Calculated values of the mean nearest-neighbour distance, bulk modulus and shear modulus follow for 14 crystals that contain tellurium. The method is PBEsol, and the program is GPAW 26.7.0.

```
crystal     structure  mean nearest-neighbour distance (Å)  bulk modulus (GPa)  shear modulus (GPa)
HfSnTe4           I-4                               2.7342                  15                 6.50
NaGaTe2        I4/mcm                               2.8325                  26                10.41
HgPb2TeS2        P3m1                               2.7328                  28                 7.74
Li3GaPbTe4      P-43m                               2.7624                  33                 8.37
LiYTe2           R-3m                               3.0024                  37                22.34
Ba2TeS5          Cmm2                               2.5095                  41                28.19
CdSnPbTe3        P3m1                               3.0806                  49                19.96
Cd6TeSe3S2       P3m1                               2.5920                  53                15.21
GaAuTe2         I-42d                               2.6656                  56                20.57
GaCuTe2         I-42d                               2.5672                  57                26.63
Zn2TeS           P3m1                               2.3991                  61                27.11
Zn3TeSeS         P3m1                               2.4077                  63                28.18
Al2TeC            R3m                               2.1444                  67                32.16
PdPt2Te6          R-3                               2.6885                  69                37.02
```

In most cases, a crystal whose mean nearest-neighbour distance is larger has a lower bulk modulus. Compare CdSnPbTe3 with HfSnTe4: the mean nearest-neighbour distance is 3.0806 Å and 2.7342 Å, so CdSnPbTe3 has the larger mean nearest-neighbour distance. The bulk modulus of CdSnPbTe3 (49 GPa) is nevertheless higher than that of HfSnTe4 (15 GPa). The same deviation also occurs for PdPt2Te6 and Ba2TeS5. With 2.6885 Å, PdPt2Te6 has the larger mean nearest-neighbour distance of the two (Ba2TeS5: 2.5095 Å), yet its bulk modulus of 69 GPa is higher than the 41 GPa of Ba2TeS5. The mean nearest-neighbour distance ranges from 2.1444 Å for Al2TeC to 3.0806 Å for CdSnPbTe3.